Here are 8 crystals that contain magnesium with their Poisson's ratio, volume per atom, shear modulus and bulk modulus, calculated with SevenNet-0 using SevenNet.

| crystal | structure | Poisson's ratio | volume per atom (Å³) | shear modulus (GPa) | bulk modulus (GPa) |
|---|---|---|---|---|---|
| Cs3Mg3BrCl8 | Cm | 0.30 | 29.316 | 8.79 | 19 |
| Li2MgAg | P4/mmm | 0.37 | 18.122 | 9.45 | 32 |
| Mg4CuSe5 | I4/mmm | 0.30 | 20.360 | 28.48 | 61 |
| MgZn3Cd2O6 | P31m | 0.37 | 13.815 | 32.01 | 114 |
| Mg4ZnNi3O8 | P-6m2 | 0.36 | 11.456 | 36.21 | 118 |
| Mg4Zn3O7 | R-3m | 0.30 | 9.878 | 69.54 | 152 |
| Mg2HfGeO6 | R3 | 0.29 | 10.909 | 72.61 | 147 |
| MgSb2O6 | P-42_1m | 0.29 | 11.993 | 73.65 | 147 |

On the whole, the volume per atom falls as the bulk modulus rises in this table. Compare Mg4CuSe5 with Li2MgAg. The bulk modulus of Mg4CuSe5 is higher (61 GPa against 32 GPa), and still its volume per atom of 20.360 Å³ is larger than that of Li2MgAg, which is 18.122 Å³. In terms of volume per atom, the range runs from 9.878 Å³ for Mg4Zn3O7 up to 29.316 Å³ for Cs3Mg3BrCl8. Taking the 5 crystals that contain oxygen, the mean volume per atom is 11.610 Å³, against 22.599 Å³ for the rest.